Crystals of space group R3m: elastic constant C33, minimum optical phonon frequency, elastic constant C13 and elastic constant C12

For 13 crystals of space group R3m, the elastic constant C33, minimum optical phonon frequency, elastic constant C13 and elastic constant C12 below were calculated with PET-OMat-S in UPET.

<table>
<tr><th>crystal</th><th>C33 (GPa)</th><th>min. optical phonon at Γ (cm⁻¹)</th><th>C13 (GPa)</th><th>C12 (GPa)</th></tr>
<tr><td>NbSiCN</td><td>564</td><td>151.89</td><td>129.6</td><td>349.3</td></tr>
<tr><td>Nb3Co7W3</td><td>419</td><td>72.95</td><td>135.3</td><td>148.1</td></tr>
<tr><td>Zr2Ti2CN3</td><td>424</td><td>115.04</td><td>157.1</td><td>144.5</td></tr>
<tr><td>CaFe4HgO8</td><td>198</td><td>78.31</td><td>82.8</td><td>90.8</td></tr>
<tr><td>YGaIn3N5</td><td>218</td><td>41.79</td><td>80.5</td><td>83.2</td></tr>
<tr><td>GaIn4N5</td><td>254</td><td>54.47</td><td>66.6</td><td>82.3</td></tr>
<tr><td>AlGa4Sb3N2</td><td>122</td><td>29.34</td><td>37.9</td><td>51.6</td></tr>
<tr><td>NiAgAsCl</td><td>122</td><td>25.34</td><td>54.4</td><td>45.5</td></tr>
<tr><td>CrCuAsI</td><td>71</td><td>44.11</td><td>42.8</td><td>33.7</td></tr>
<tr><td>VInAsN</td><td>83</td><td>17.19</td><td>17.4</td><td>32.9</td></tr>
<tr><td>MgZnTeSe</td><td>75</td><td>47.33</td><td>23.3</td><td>32.6</td></tr>
<tr><td>GaIn4Sb5</td><td>75</td><td>22.49</td><td>22.2</td><td>28.0</td></tr>
<tr><td>HgZnTe2</td><td>70</td><td>27.48</td><td>22.5</td><td>25.6</td></tr>
</table>

Of these, NbSiCN has the highest minimum optical phonon frequency (151.89 cm⁻¹) and VInAsN the lowest minimum optical phonon frequency (17.19 cm⁻¹). As a tendency, the elastic constant C13 is higher where the minimum optical phonon frequency is higher. The tendency does not hold for MgZnTeSe against NiAgAsCl. With a minimum optical phonon frequency of 47.33 cm⁻¹ against 25.34 cm⁻¹, MgZnTeSe still has an elastic constant C13 of 23.3 GPa, which is lower than the 54.4 GPa of NiAgAsCl. The mean minimum optical phonon frequency is 28.88 cm⁻¹ among the 3 crystals that contain arsenic and 64.11 cm⁻¹ among the rest.